Calculated density, mean nearest-neighbour distance and maximum atomic spin moment of crystals of space group P4mm

The density, mean nearest-neighbour distance and maximum atomic spin moment given here for 11 crystals of space group P4mm were obtained by calculation, with r2SCAN as the method and VASP 6.6.1 as the code. The mean atomic mass is not a calculated result. It follows directly from the chemical formula.

```
crystal	mean atomic mass (u)	density (g/cm³)	mean nearest-neighbour distance (Å)	max. spin moment of an atom (μB)
TiTaCoRu	97.20	11.06	2.6451	1.64
FeCoNiPt	92.14	12.20	2.4294	3.21
Ti2Cu5AgW2	88.90	10.43	2.5935	0.33
Fe3CoNiPt	80.04	10.79	2.4861	3.19
FeCoNi3Pd3	76.26	10.08	2.5175	3.38
Mn2AlGaSn2	74.00	6.61	2.6920	3.46
MnFeNi9Pt	69.51	10.18	2.4946	3.68
AlCoCuRu	62.63	8.48	2.4882	1.36
FeCoNi2	58.04	8.84	2.4561	2.90
MnFe2Co	56.39	7.74	2.4633	3.40
Ba2VPN4	51.58	5.66	2.0573	1.02
```

Comparing the columns shows that a higher density mostly accompanies a higher mean atomic mass, even if the pattern has exceptions. A counterexample appears with Mn2AlGaSn2 and FeCoNi2: with 74.00 u against 58.04 u, Mn2AlGaSn2 has the higher mean atomic mass, and still its density is lower, at 6.61 g/cm³ compared with 8.84 g/cm³. The lower density of Mn2AlGaSn2 compared with FeCoNi2 comes from the space its atoms occupy rather than from their mass. Its volume per atom is 18.578 Å³, compared with 10.905 Å³ for FeCoNi2, and this outweighs the heavier atoms. Among all entries, FeCoNiPt shows the highest density and Ba2VPN4 the lowest density, with values of 12.20 g/cm³ and 5.66 g/cm³ respectively. Averaged over the 3 crystals that contain platinum, the density is 11.06 g/cm³. For the rest of the table the mean is 8.61 g/cm³.